### Shear modulus and elastic constant C12 of crystals that contain fluorine

Using PET-MAD-S 1.6 in UPET, the shear modulus and elastic constant C12 were calculated for 17 crystals that contain fluorine, and the results are tabulated below.

| crystal | structure | shear modulus (GPa) | C12 (GPa) |
|---|---|---|---|
| CsKClF | P4/mmm | 9.00 | 16.13 |
| BaHgF4 | R-3m | 9.42 | 72.80 |
| RbKZrF6 | P-3m1 | 16.18 | 21.07 |
| Li4CuAsF3 | P6/mmm | 17.57 | 25.01 |
| Na2ClF | P4/mmm | 19.36 | 26.85 |
| CaIF | P4/nmm | 19.65 | 12.84 |
| ScZn2Se3F | P-6m2 | 20.86 | 85.75 |
| CaCdPF | P4/nmm | 22.20 | 31.49 |
| PbF2 | fluorite | 25.21 | 56.38 |
| BaCa2F6 | P-3m1 | 29.13 | 58.52 |
| SrZnNF | P4/nmm | 29.55 | 53.99 |
| Na2Li3F5 | I4/mmm | 32.27 | 38.55 |
| Na2MgF4 | I4/mmm | 34.86 | 22.73 |
| NaLi4F5 | R-3m | 43.99 | 40.89 |
| BaAlS2F | P4/mmm | 56.24 | 52.56 |
| Ca3NF3 | Pm-3m | 58.46 | 31.13 |
| AlF3 | ReO3 type | 76.85 | 36.88 |

Values of shear modulus range from 9.00 GPa for CsKClF to 76.85 GPa for AlF3. The elastic constant C12 does not follow the shear modulus in any clear way here.